## Shear modulus, transverse speed of sound and density across crystals of four elements

For 19 crystals of four elements I calculated the shear modulus, transverse speed of sound and density with PET-OMat-S, using UPET, and collected the results below.

```
crystal       structure  shear modulus (GPa)  transverse speed of sound (km/s)  density (g/cm³)
Zr2Hf4C5N            Pm               170.05                               4.0           10.683
TaNb2WP4           Amm2               128.40                               3.8            8.930
YSc4Al2N7            Cm               116.41                               5.2            4.380
B6As2PN3           P31m               115.98                               5.3            4.187
CoNiCuPt           Pmmm                73.69                               2.4           12.575
ScTaPb2O6          C2/m                70.69                               2.8            8.921
Sc3Al3Ga2Pt       P-62m                69.26                               3.5            5.668
AlGa2As2N            Cm                50.12                               3.2            4.851
In2Ni6BiSb         Pmm2                43.39                               2.2            9.321
Zn2Cr3AlS8         R-3m                38.66                               3.2            3.738
Al3Ga3BiAs5        P3m1                32.29                               2.6            4.803
Sr2VSbO6           Amm2                32.24                               2.7            4.555
AlGaIn2As4         Pmm2                30.09                               2.5            4.897
In4As2PN             P1                28.03                               2.3            5.450
Ga3BiSbP           P3m1                25.73                               2.1            5.633
Al2In3Bi2As3        R3m                20.82                               1.9            5.569
AlIn2As2P5          R3m                20.17                               2.3            3.918
Sc3AlGa4As8          Pm                15.91                               1.9            4.185
LiScCo4Se8        F-43m                 6.35                               1.1            5.512
```

The shear modulus runs from 6.35 GPa for LiScCo4Se8 up to 170.05 GPa for Zr2Hf4C5N. As a rule, though with exceptions, the transverse speed of sound is higher where the shear modulus is higher. Compare CoNiCuPt and Zn2Cr3AlS8: CoNiCuPt has a shear modulus of 73.69 GPa and Zn2Cr3AlS8 one of 38.66 GPa, so CoNiCuPt has the higher shear modulus. Its transverse speed of sound is lower, though: 2.4 km/s for CoNiCuPt, 3.2 km/s for Zn2Cr3AlS8. 5 of the crystals contain nitrogen. Their shear modulus averages 96.12 GPa, while the others come to 43.41 GPa.